Below are 7 crystals with the half-Heusler structure that contain oxygen. For each, the lattice parameter a, formation energy and density are given. The values come from PBE calculations in CP2K.

```json
[
  {"crystal": "TiSO", "a (Å)": 5.51, "formation energy (eV/atom)": -1.39, "density (g/cm³)": 3.82},
  {"crystal": "HfSO", "a (Å)": 5.71, "formation energy (eV/atom)": -1.88, "density (g/cm³)": 8.07},
  {"crystal": "ZrTeO", "a (Å)": 6.41, "formation energy (eV/atom)": -0.79, "density (g/cm³)": 5.93},
  {"crystal": "MoSO", "a (Å)": 5.53, "formation energy (eV/atom)": -0.62, "density (g/cm³)": 5.67},
  {"crystal": "LiAgO", "a (Å)": 5.43, "formation energy (eV/atom)": -0.66, "density (g/cm³)": 5.44},
  {"crystal": "ZrSO", "a (Å)": 5.79, "formation energy (eV/atom)": -1.83, "density (g/cm³)": 4.77},
  {"crystal": "TiSeO", "a (Å)": 5.74, "formation energy (eV/atom)": -1.05, "density (g/cm³)": 5.02}
]
```

Of all entries, HfSO has the highest density: 8.07 g/cm³. At the other end is TiSO, with 3.82 g/cm³. In this table the lattice parameter a and the density show no clear relation. One element moves down its group in the series TiSO 3.82 g/cm³, ZrSO 4.77 g/cm³, HfSO 8.07 g/cm³. The density increases at every step.